**Computed volume per atom and density of crystals of space group I4/mmm that contain tin**

We calculated the volume per atom and density of 13 crystals of space group I4/mmm that contain tin with MACE-MPA-0, using MACE, and collected the results in the table below. The mean atomic mass needs no calculation of this kind, since the formula fixes it.

| crystal | volume per atom (Å³) | density (g/cm³) | mean atomic mass (u) |
|---|---|---|---|
| SnPb4Se2S3 | 28.1 | 7.1 | 120.16 |
| Rh2IrSn | 15.4 | 14.0 | 129.19 |
| Sn5Te4Se | 31.7 | 6.2 | 118.29 |
| SnPb2S3 | 26.5 | 6.6 | 104.88 |
| Ge4SnSe5 | 23.7 | 5.6 | 80.41 |
| Sn3SeS2 | 26.0 | 5.3 | 83.20 |
| Si2Sn | 19.8 | 4.9 | 58.29 |
| SnPb4Se5 | 29.7 | 7.5 | 134.24 |
| ZrCo2Sn2 | 18.2 | 8.1 | 89.30 |
| Ba4TiRuSn2O12 | 14.0 | 6.7 | 56.38 |
| BaSr2Sn4PbO12 | 14.1 | 7.0 | 59.33 |
| Ba4TiNbSn2O12 | 14.3 | 6.5 | 55.98 |
| CuAgSn | 18.9 | 8.5 | 96.71 |

As a rule of thumb for this table, the larger the volume per atom, the higher the mean atomic mass, although the trend is not strict. One exception is Sn3SeS2 compared with Rh2IrSn: Sn3SeS2 has the larger volume per atom of the two (26.0 Å³ against 15.4 Å³), yet its mean atomic mass is lower (83.20 u against 129.19 u). The volume per atom is largest for Sn5Te4Se (31.7 Å³) and smallest for Ba4TiRuSn2O12 (14.0 Å³).